The density of states near the Fermi level and mean nearest-neighbour distance of 11 crystals of two elements are shown below. They were computed with VASP at the MS0 level.

```
crystal   structure  DOS within 0.2 eV of the Fermi level (states/eV per atom)  mean nearest-neighbour distance (Å)
Hf2N           Pnnm                                                       0.44                                2.221
ZrO       rock salt                                                       0.46                                2.290
HfBe2        P6/mmm                                                       0.52                                2.345
ZrC       rock salt                                                       0.13                                2.354
GaSe         I4/mmm                                                       0.13                                2.465
TaCo3    Cu3Au type                                                       0.53                                2.534
VRu       CsCl type                                                       1.52                                2.588
TiMo3         Fm-3m                                                       0.77                                2.722
NbRh3    Cu3Au type                                                       0.43                                2.725
BaSi2          C2/m                                                       0.32                                2.745
TaMo3         Fm-3m                                                       0.49                                2.747
```

No clear link between the density of states near the Fermi level and the mean nearest-neighbour distance appears in these data.